For 10 crystals that contain oxygen, we calculated the band gaps with PBEsol in FLEUR, and the results are gathered in the table below. All structures had first been relaxed with HSE06, and the calculations were then done on those structures. Unlike the other columns, the mean atomic mass needs no calculation of the crystal. The formula fixes it.

| crystal | structure | band gap (eV) | mean atomic mass (u) |
|---|---|---|---|
| HfSiO4 | I4_1/amd | 5.3 | 45 |
| LaYGa2O6 | R32 | 3.9 | 46 |
| LaLuAl2O6 | P-3m1 | 3.2 | 46 |
| Sr2SnO4 | I4/mmm | 2.8 | 51 |
| GaBiTeO6 | P312 | 2.4 | 56 |
| LuMgNO | P4/mmm | 0.8 | 57 |
| WO3 | P6/mmm | 0.6 | 58 |
| Ba2ZrO4 | I4/mmm | 3.0 | 61 |
| ScTaPb2O6 | Fm-3m | 2.5 | 74 |
| Ba4PbO5 | I4/m | 2.1 | 84 |

The band gap ranges from 0.6 eV for WO3 up to 5.3 eV for HfSiO4. There is a general tendency for the band gap to be smaller in crystals whose mean atomic mass is higher. Not every pair follows this. Although Ba2ZrO4 has a higher mean atomic mass than GaBiTeO6 (61 u against 56 u), its band gap is larger (3.0 eV against 2.4 eV).